We have now completed PET-OMat-S+D3(BJ) calculations in UPET for 8 point defects in crystals that contain bismuth, and the table below gives the resulting substitution energy, distance to the site's neighbours and change in volume per atom for each of them.

\begin{tabular}{lrrrrr}
\hline
crystal & crystal structure & defect & substitution energy (eV) & mean distance to neighbours (Å) & change in volume (\%) \\
\hline
BiSbSe3 & R3m & Ge-doped, cell of 35 atoms & 0.15 & 2.84 & -1.258 \\
LuAl2BiO6 & R3 & Sc-doped, cell of 40 atoms & -5.43 & 2.20 & -1.407 \\
BiIO & P4/nmm & Ti-doped, cell of 24 atoms & -2.14 & 1.98 & -2.176 \\
Bi2Se3 & R-3m & Te-doped, cell of 35 atoms & 0.53 & 3.16 & 0.900 \\
NaBiF4 & R-3m & Zn-doped, cell of 24 atoms & 2.40 & 2.32 & -6.684 \\
BiSbSe2I2 & Pmn2\_1 & As-doped, cell of 24 atoms & 1.12 & 2.76 & -0.511 \\
Ba2AgAuBi2 & P-6m2 & Pb-doped, cell of 24 atoms & 1.06 & 3.05 & 2.170 \\
Mg6BiSbAs2 & Fmm2 & Ge-doped, cell of 50 atoms & 1.08 & 2.62 & -0.897 \\
\hline
\end{tabular}

The change in volume per atom ranges from -6.684 % for Zn-doped NaBiF4 up to 2.170 % for Pb-doped Ba2AgAuBi2. Looking across the table, the change in volume per atom and the distance to the site's neighbours mostly move together, so that a larger change in volume per atom usually comes with a larger distance to the site's neighbours. Against this trend, Sc-doped LuAl2BiO6 combines a larger change in volume per atom than Zn-doped NaBiF4 (-1.407 % versus -6.684 %) with a distance to the site's neighbours that is smaller (2.20 Å versus 2.32 Å).

All defects considered here are neutral, with energies given for atoms exchanged with the pure elements.